We ran HSE06 calculations in VASP 6.6.1 for 11 crystals that contain zinc, and the table gives their band gaps. These calculations start from structures that had already been relaxed with PBE+D3(BJ). The mean atomic mass is fixed by the chemical formula rather than computed.

```
crystal     structure  band gap (eV)  mean atomic mass (u)
ZnSe         wurtzite           2.50                  72.2
ZnCdTeSe         Pmm2           1.28                  96.1
CaZn2CdBr8        P-1           4.15                  76.9
Zn2AsI            R3m           1.18                  83.1
ZnCdSe2         P-4m2           1.65                  83.9
ZnSnO2             Pm           0.78                  54.0
ZnCd3Se4        I-42m           1.52                  89.8
HfZnAl2O6       P-3m1           2.62                  39.4
ZnSe           P4/nmm           2.64                  72.2
Zn2PI            P3m1           1.68                  72.2
Zn2PCl           P3m1           0.43                  49.3
```

Of all entries, CaZn2CdBr8 has the largest band gap (4.15 eV) and Zn2PCl the smallest band gap (0.43 eV). We see no clear relation between the band gap and the mean atomic mass here. For HfZnAl2O6 and ZnSe (P4/nmm) the band gap is almost the same, 2.62 eV and 2.64 eV, but the mean atomic masses differ clearly, at 39.4 u and 72.2 u.